Calculated density of states near the Fermi level and maximum atomic spin moment of point defects in crystals that contain nickel

This table holds calculated density of states near the Fermi level and maximum atomic spin moment for 13 point defects in crystals that contain nickel. The method is r2SCAN, the program VASP 6.6.1. The structures were relaxed beforehand with PBEsol.

```
crystal   crystal structure                               defect  DOS within 0.4 eV of the Fermi level (states/eV per atom)  max. spin moment of an atom (μB)
CoNiPt                 P3m1  Co-on-Pt antisite, cell of 27 atoms                                                       0.98                               2.0
YNi5                 P6/mmm           Hf-doped, cell of 36 atoms                                                       0.88                               0.4
MnCoNi6              P4/mmm     N interstitial, cell of 33 atoms                                                       0.81                               3.6
FeCo2Ni              P4/mmm                               25% Zn                                                       0.75                               2.9
CoNiCu2               I-4m2                               20% Fe                                                       0.71                               3.1
FeNiPdPt               Pmmm                               25% Ga                                                       0.59                               3.4
Al3CoNi                 R3m                               25% Zn                                                       0.54                               1.7
Al2CoNi                P2/m           Pd-doped, cell of 32 atoms                                                       0.53                               1.1
NiCu8Pt3               Pmmm                             12.5% Co                                                       0.52                               2.2
DyNiSb         half-Heusler                               25% Hf                                                       0.51                               4.7
FeNiB2                 C2/m  Fe-on-Ni antisite, cell of 24 atoms                                                       0.44                               1.4
ZnNi2O4              I4_1/a           In-doped, cell of 28 atoms                                                       0.43                               1.1
CaNi4O8                R-3m           Cu-doped, cell of 26 atoms                                                       0.41                               1.6
```

Of all entries, the Co-on-Pt antisite in CoNiPt has the highest density of states near the Fermi level (0.98 states/eV per atom) and Cu-doped CaNi4O8 the lowest (0.41 states/eV per atom). Across this table, density of states near the Fermi level and maximum atomic spin moment are not clearly related.